Formation energy and band gap across crystals of space group Fd-3m that contain oxygen

What the table holds is the formation energy and band gap of 8 crystals of space group Fd-3m that contain oxygen, and every value comes from a PBE calculation run in CP2K.

```
crystal   formation energy (eV/atom)  band gap (eV)
Lu2Ti2O7                     -3.2844          2.580
V2Pb2O7                      -1.7758          0.151
Y2Zr2O7                      -3.4803          2.897
RbOs2O6                      -1.2784          0.000
Lu2Hf2O7                     -3.5518          3.002
CsW2O6                       -2.2441          0.000
RbW2O6                       -2.2016          0.000
Lu2Zr2O7                     -3.4068          2.384
```

Most of the time, the crystal with the higher formation energy is the one with the smaller band gap. Take V2Pb2O7 and CsW2O6, though. The formation energy of V2Pb2O7 is higher, -1.7758 eV/atom to -2.2441 eV/atom, but its band gap, at 0.151 eV, is larger than the 0.000 eV of CsW2O6.